Crystals that contain aluminium, computed minimum direct gaps

The table lists the minimum direct gaps of 11 crystals that contain aluminium, calculated with PBE0@PBE in GPAW 26.7.0. All structures had been relaxed with PBEsol prior to the calculations. The mean atomic mass requires no calculation beyond the formula.

| crystal | structure | minimum direct gap (eV) | mean atomic mass (u) |
|---|---|---|---|
| AlGa7As5P3 | Cm | 2.45 | 61.41 |
| Al3As2P | Imm2 | 2.91 | 43.63 |
| ZnAl2O4 | spinel | 6.71 | 26.19 |
| LuAl2BiO6 | Fm-3m | 4.73 | 53.39 |
| AlGaInSb2P | C222_1 | 1.40 | 81.00 |
| AlGaIn2P4 | I-4 | 2.94 | 56.28 |
| AlInO3 | R3c | 4.75 | 37.96 |
| AlGa5P6 | P3m1 | 2.91 | 46.79 |
| Sr2AlSbO6 | Fm-3m | 4.77 | 42.00 |
| LuAlN2 | P4/mmm | 2.56 | 57.49 |
| Al2GaF9 | P4/mmm | 9.02 | 24.56 |

The largest minimum direct gap belongs to Al2GaF9, at 9.02 eV. The smallest minimum direct gap belongs to AlGaInSb2P, at 1.40 eV. A larger minimum direct gap mostly goes with a lower mean atomic mass in this table. One case against the trend: for LuAl2BiO6 the minimum direct gap is 4.73 eV and the mean atomic mass is 53.39 u, for Al3As2P the minimum direct gap is 2.91 eV and the mean atomic mass is 43.63 u. The larger minimum direct gap here comes with the higher mean atomic mass. The mean minimum direct gap is 2.52 eV among the 5 crystals that contain phosphorus and 5.42 eV among the others.

Not all crystals here are known to be makeable. Some exist only as calculated structures.